# Computed volume per atom and density for a set of crystals that contain carbon

For each of the 19 crystals that contain carbon below, the volume per atom and density were calculated with PBEsol, using GPAW 26.7.0.

```
crystal     structure  volume per atom (Å³)  density (g/cm³)
Ti2CO            R-3m                  9.81              5.2
NbV4MoC6        P-6m2                  9.67              6.7
HfTaVC2           R3m                 12.30             11.7
TiTaMoC3         P3m1                 10.35              9.7
SiGeC            Imm2                 14.22              4.4
Ti2Nb2CN3        Pmmm                 10.09              6.9
Si5Ge4SnC2         Pm                 17.65              4.5
Si2Ge3C          P3m1                 18.22              4.3
TaVC2            Imm2                 10.29             10.3
ZrMo2CN2       I4/mmm                 10.69              8.4
KCdHCO3         P-6m2                 13.15              3.8
Si2Ge3Pb2C       Amm2                 22.71              6.4
Nb2C        CdI2 type                 13.75              8.0
HfFe2C        Heusler                 10.97             11.4
Si5GeC4          Imm2                 11.87              3.7
WMoSiC           P31m                 12.36             10.7
LiC6           P6/mmm                  8.40              2.2
ZrVWC3           P3m1                 10.49              9.6
Hf4C3N          Pm-3m                 12.09             13.1
```

In terms of volume per atom, Si2Ge3Pb2C comes top with 22.71 Å³ and LiC6 bottom with 8.40 Å³. The density and the volume per atom do not appear to be related in any consistent way here.

The density follows from the mean atomic mass over the volume per atom. For mass in u and volume in Å³, the factor 1.6605 converts the result to g/cm³. Crystals that contain germanium, of which there are 5, have a mean volume per atom of 16.93 Å³. The rest average 11.03 Å³.